The band gaps reported here for 18 crystals of space group Pnma are calculated values. I obtained them with HSE06, as implemented in the unnamed code, and list them in the table. The crystal structures were relaxed beforehand with r2SCAN. The mean atomic mass is given for reference and comes from the chemical formula, not from any calculation.

```
crystal	mean atomic mass (u)	band gap (eV)
LaTa3O9	64	4.33
LaLuSe3	110	2.75
CuAsS2	51	1.06
RhSi	65	0.00
ZrRuSi	73	0.00
YTa3O9	60	4.31
ScTa3O9	56	4.22
LaTiO3	47	0.00
RbPbBr3	106	3.65
LuTa3O9	66	4.28
YCuS2	54	1.94
HfO2	70	4.98
La3NbO7	57	4.48
SrHgO2	80	1.58
PdGe	90	0.00
SrMgO2	36	5.25
CuBiS2	84	1.33
Lu3NbO7	66	4.42
```

The mean atomic mass and the band gap show no consistent relation across these crystals. Of the crystals in the table, 10 contain oxygen. Their band gap averages 3.79 eV, against 1.34 eV for all others.

The series ScTa3O9 4.22 eV, YTa3O9 4.31 eV, LaTa3O9 4.33 eV differs only in one element, taken down a group, and the band gap rises monotonically along it. With mean atomic masses of 65 u and 66 u, RhSi and LuTa3O9 are almost alike in this respect. Their band gaps, however, are distinctly different: 0.00 eV and 4.28 eV.